### Maximum zone-centre phonon frequency without LO shift and minimum optical phonon frequency for a set of crystals of two elements

This table gives the maximum zone-centre phonon frequency without LO shift and minimum optical phonon frequency of 13 crystals of two elements, as obtained from PET-OMAD-S calculations carried out in UPET.

```
crystal             max. phonon at Γ, no LO shift (cm⁻¹)  min. optical phonon at Γ (cm⁻¹)
Pb3C (Pm)                                           1619                               12
B13C2 (R-3m)                                        1532                              362
NiB (Pnma)                                           782                              178
Be3In (P-6m2)                                        591                               85
SiS2 (Cc)                                            560                               56
Zn4C3 (R-3m)                                         505                               52
Al3Ir (P6_3/mmc)                                     416                              124
SiGe5 (Imm2)                                         379                               77
Mg2Ge (P4/nmm)                                       305                               96
ZrNi (Cmcm)                                          218                              123
ZnTe (P6_222)                                        203                               47
Cd3Pd2 (P-3m1)                                       187                               82
HgPt3 (Cu3Au type)                                   174                              103
```

The minimum optical phonon frequency does not follow the maximum zone-centre phonon frequency without LO shift in any obvious way here. At the two ends of the range in minimum optical phonon frequency are B13C2, with 362 cm⁻¹, and Pb3C, with 12 cm⁻¹.